## Formation energy and density of crystals that contain selenium

Here we report the formation energy and density for 16 crystals that contain selenium, all calculated with PBE using VASP.

```
crystal       structure  formation energy (eV/atom)  density (g/cm³)
Mg4CdSe4S          Imm2                      -1.144             3.47
Mg3Cd3SeS5         P31m                      -1.010             3.58
K5LiSe3           P-62m                      -1.007             2.22
Sc2GaInSe6        P-3m1                      -0.891             4.66
AlGaSe3             R32                      -0.581             5.10
In2CdSe4            I-4                      -0.579             5.13
Ga2SeS           Pmn2_1                      -0.541             4.09
Cr3Se4             C2/m                      -0.494             5.60
Sn2Pb2TeSeS2         Pm                      -0.429             6.58
ZnCd2NiSe4           Pm                      -0.428             5.39
CdPbTeSe           Pmm2                      -0.387             5.68
CdHgSeS            Pmm2                      -0.386             6.20
CoPdSeO             R3m                      -0.338             7.46
GePbSb2TeSe4         Cm                      -0.244             5.85
Hg2TeSe           P-4m2                      -0.174             7.47
Hg5PbTe5Se         P3m1                      -0.159             7.09
```

Crystals with a higher formation energy mostly have a higher density as well. Ga2SeS and AlGaSe3 run against this tendency: Ga2SeS has the higher formation energy (-0.541 eV/atom against -0.581 eV/atom), yet its density is lower (4.09 g/cm³ against 5.10 g/cm³). The formation energy of CdPbTeSe (-0.387 eV/atom) is higher than that of Sn2Pb2TeSeS2 (-0.429 eV/atom), and still the density of CdPbTeSe, 5.68 g/cm³, is lower than the 6.58 g/cm³ of Sn2Pb2TeSeS2. This pair also runs against the tendency. Hg5PbTe5Se has the highest formation energy in the table, at -0.159 eV/atom, and Mg4CdSe4S has the lowest, at -1.144 eV/atom.